Films with (010) faces: computed band gap, ionisation energy and electron affinity

Below you will find band gap, ionisation energy and electron affinity of 8 films with (010) faces. The numbers come from PBE calculations run in VASP 6.6.1. Before these calculations, the structures were relaxed with a different method, PBEsol.

```
crystal             crystal structure              film  band gap (eV)  ionisation energy (eV)  electron affinity (eV)
Ge3Sn3Te3SeS2(010)                 Cm            18.6 Å           0.52                     4.5                     4.0
MgGeN2(010)                    Pna2_1            13.3 Å           2.24                     5.5                     3.2
ZnCdSe2(010)                       Cm             8.3 Å           1.81                     5.8                     4.0
Si2Ge3Sn(010)                    Imm2  12.1 Å, H-capped           0.61                     4.2                     3.6
HfTiO4(010)                  P2_12_12             5.1 Å           2.99                     6.7                     3.7
Si2CN4(010)                    P2_1/m             4.1 Å           0.73                     5.5                     4.8
CdPbO2(010)                    P2_1/m             6.0 Å           1.99                     4.9                     2.9
SiO2(010)                      Pna2_1            10.6 Å           3.77                     8.0                     4.2
```

- The ionisation energy is highest for SiO2(010), at 8.0 eV, and lowest for Si2Ge3Sn(010), at 4.2 eV.
- In most cases a larger band gap goes along with a higher ionisation energy.
- MgGeN2(010) goes against this: its band gap is larger than that of ZnCdSe2(010) (2.24 eV against 1.81 eV), yet its ionisation energy is lower (5.5 eV against 5.8 eV).